# Electron affinity, minimum direct gap and ionisation energy of films with (11-20) faces that contain nitrogen

The following 8 films with (11-20) faces that contain nitrogen were calculated with PBE+D3(BJ) in CP2K, and the table reports their electron affinity, minimum direct gap and ionisation energy. Before these calculations, all structures were relaxed with PBEsol.

| crystal | crystal structure | film | electron affinity (eV) | minimum direct gap (eV) | ionisation energy (eV) |
|---|---|---|---|---|---|
| In2AsN(11-20) | P3m1 | 5.8 Å | 4.56 | 0.6 | 4.9 |
| MgGeN2(11-20) | P3m1 | 8.0 Å | 4.16 | 0.8 | 5.0 |
| AlBN2(11-20) | P3m1 | 5.7 Å | 2.76 | 2.3 | 5.1 |
| In2PN(11-20) | P3m1 | 7.6 Å | 4.55 | 0.7 | 5.2 |
| GaIn2N3(11-20) | P3m1 | 6.8 Å | 4.53 | 0.9 | 5.3 |
| Al3P2N(11-20) | P3m1 | 5.4 Å | 4.77 | 0.8 | 5.5 |
| GaAlN2(11-20) | P3m1 | 9.4 Å | 3.45 | 2.4 | 5.9 |
| Al2PN(11-20) | R3m | 3.4 Å | 3.34 | 2.9 | 6.1 |

Crystals with a larger electron affinity tend to have a smaller minimum direct gap, although the trend is not without exceptions. Al3P2N(11-20) and In2PN(11-20) run counter to this tendency. Al3P2N(11-20) has the larger electron affinity of the two, 4.77 eV against 4.55 eV, but a larger minimum direct gap, 0.8 eV against 0.7 eV. Among the crystals listed, Al2PN(11-20) has the largest minimum direct gap, at 2.9 eV, while In2AsN(11-20) has the smallest, at 0.6 eV. A mean minimum direct gap of 2.1 eV is found for the 4 crystals that contain aluminium, against 0.8 eV for all other entries.